Here we look at 13 crystals that contain gallium. The table shows their minimum direct gaps. We calculated these values with AM05, using Quantum ESPRESSO. The crystal structures were relaxed before these calculations. This was done with another method, r2SCAN. The mean atomic mass was not computed by the program. It is simply worked out from the formula.

| crystal | structure | mean atomic mass (u) | minimum direct gap (eV) |
|---|---|---|---|
| Sc3Al3Ga2N8 | Pm | 29.2 | 2.8 |
| Sc2AlGa2N5 | R3m | 32.6 | 2.1 |
| AlGa2N3 | Immm | 34.7 | 1.3 |
| AlGa2N3 | R3 | 34.7 | 2.5 |
| GaBP2 | P-4m2 | 35.6 | 0.7 |
| Y3Al3Ga2N8 | Pm | 37.4 | 1.9 |
| YSc2Ga2N5 | R3m | 38.8 | 1.4 |
| Sc2Ga2InN5 | R3m | 41.4 | 2.0 |
| Al3Ga2In3N8 | Pm | 42.3 | 1.1 |
| Sc2GaIn2N5 | R3m | 45.9 | 1.4 |
| Ga2InN3 | R3 | 49.4 | 0.8 |
| Al3Ga2As3P2 | R3m | 50.7 | 1.3 |
| GaInS3 | R32 | 56.1 | 0.5 |

A pattern appears when we sort by minimum direct gap. As the minimum direct gap becomes larger, the mean atomic mass mostly becomes lower. Some crystals may break the pattern. Not every crystal follows this trend. Compare Sc2GaIn2N5 with GaBP2. Sc2GaIn2N5 has the larger minimum direct gap of the two, 1.4 eV against 0.7 eV. Yet its mean atomic mass is higher, 45.9 u against 35.6 u. Now split the table into two groups. 10 crystals contain nitrogen. Their mean minimum direct gap is 1.7 eV. The remaining crystals have a mean minimum direct gap of 0.8 eV.